For 6 crystals of space group P6_3/mmc, the table gives the density and volume per atom as we calculate them with PBE+D3, using SIESTA 5.4.2. We take the mean atomic mass from the formula, not from the calculations.

| crystal | density (g/cm³) | volume per atom (Å³) | mean atomic mass (u) |
|---|---|---|---|
| LiBC | 2.170 | 7.59 | 9.92 |
| CaGa2P2 | 3.781 | 21.21 | 48.29 |
| AlCuO2 | 5.056 | 10.06 | 30.63 |
| GaCuO2 | 6.111 | 11.23 | 41.32 |
| InCuO2 | 6.171 | 14.15 | 52.59 |
| BaAgAs | 6.459 | 27.43 | 106.71 |

We see density and mean atomic mass move together in most rows: a crystal with a higher density usually has a higher mean atomic mass. The tendency does not hold for AlCuO2 and CaGa2P2. Although AlCuO2 has the higher density of the two, 5.056 g/cm³ against 3.781 g/cm³, its mean atomic mass of 30.63 u is lower than the 48.29 u of CaGa2P2. The volume per atom of CaGa2P2 is 21.21 Å³, while that of AlCuO2 is 10.06 Å³. This difference outweighs the heavier atoms of CaGa2P2 and makes it the less dense crystal. The series AlCuO2 5.056 g/cm³, GaCuO2 6.111 g/cm³, InCuO2 6.171 g/cm³ replaces one element by the next one down the group, and each step raises the density. For the remaining crystals the mean density is 4.137 g/cm³, while for the 3 that contain copper it is 5.779 g/cm³. Of all entries, BaAgAs shows the highest density (6.459 g/cm³) and LiBC the lowest density (2.170 g/cm³).